Point defects in crystals that contain bismuth: calculated gap between filled and empty levels and substitution energy

For 7 point defects in crystals that contain bismuth I calculated the gap between filled and empty levels and substitution energy with r2SCAN, running the calculations in the unnamed plane-wave code. The results are in the table that follows.

```
crystal,crystal structure,defect,gap between filled and empty levels (eV),substitution energy (eV)
InAg2BiS4,Pmn2_1,"Hg-doped, cell of 32 atoms",0.00,2.207
Sr2Ca2BiSbO,I4mm,"P-doped, cell of 35 atoms",1.19,-0.318
Zn2BiSbO6,R-3,"F-doped, cell of 30 atoms",0.00,0.259
Bi2S3,–,"Sb-doped, sheet, cell of 30 atoms",0.89,1.754
AlGaBi2,Cm,"As-doped, cell of 24 atoms",0.03,-0.821
BiPO5,Cc,"Ge-doped, cell of 42 atoms",0.62,1.749
GaInBiAs,R3m,"Zn-doped, cell of 28 atoms",0.00,0.343
```

Knowing the substitution energy of a crystal in this table tells me little about its gap between filled and empty levels.

Each defect is neutral, and its energy is taken relative to the pure elements with which atoms are exchanged.